### Data set on arsenic-doped crystals: substitution energy, distance to the site's neighbours and change in volume per atom

In the table, 13 arsenic-doped crystals are listed together with their substitution energy, distance to the site's neighbours and change in volume per atom, obtained from r2SCAN+D3(BJ) calculations performed in VASP.

```
crystal	crystal structure	defect	substitution energy (eV)	mean distance to neighbours (Å)	change in volume (%)
Ga3InS4	P3m1	As-doped, cell of 32 atoms	2.0	2.383	0.099
PtSnSe2S2	P3m1	As-doped, cell of 36 atoms	0.9	2.441	-1.219
Pt3Se5S	Cm	As-doped, cell of 27 atoms	0.2	2.507	-3.102
WMoSe2S2	P-6m2	As-doped, cell of 24 atoms	1.7	2.533	-0.233
Mo2TeSe2S	P3m1	As-doped, cell of 36 atoms	0.3	2.560	-1.104
NbSe2	P-6m2	As-doped, cell of 36 atoms	1.7	2.564	-0.270
PtTe2	CdI2 type	As-doped, cell of 27 atoms	0.2	2.572	-1.550
HfSeS	P-6m2	As-doped, cell of 24 atoms	2.1	2.580	0.706
TiSnTe2S2	P3m1	As-doped, cell of 24 atoms	1.0	2.636	0.435
Hf2Se3S	P-3m1	As-doped, cell of 36 atoms	2.9	2.636	-0.797
Sn2TeS3	P3m1	As-doped, cell of 24 atoms	1.6	2.674	-1.540
Sb2S3	C2/m	As-doped, cell of 30 atoms	1.4	2.680	-2.466
InSbTe2Se	R3m	As-doped, cell of 35 atoms	1.0	3.013	-0.849
```

As-doped PtTe2 and As-doped Sn2TeS3 have nearly the same change in volume per atom (-1.550 % and -1.540 %) but clearly different substitution energies (0.2 eV and 1.6 eV). When the crystals are compared in pairs, the one with the larger change in volume per atom usually also has the higher substitution energy. This does not hold for As-doped Mo2TeSe2S compared with As-doped Sb2S3. With a larger change in volume per atom, -1.104 % versus -2.466 %, As-doped Mo2TeSe2S nonetheless has a lower substitution energy, 0.3 eV versus 1.4 eV. Averaged over the 3 crystals that contain platinum, the substitution energy is 0.4 eV. For the remaining crystals the mean is 1.6 eV.

All defects are taken as neutral. Their energies are given for exchange of atoms with the pure elements.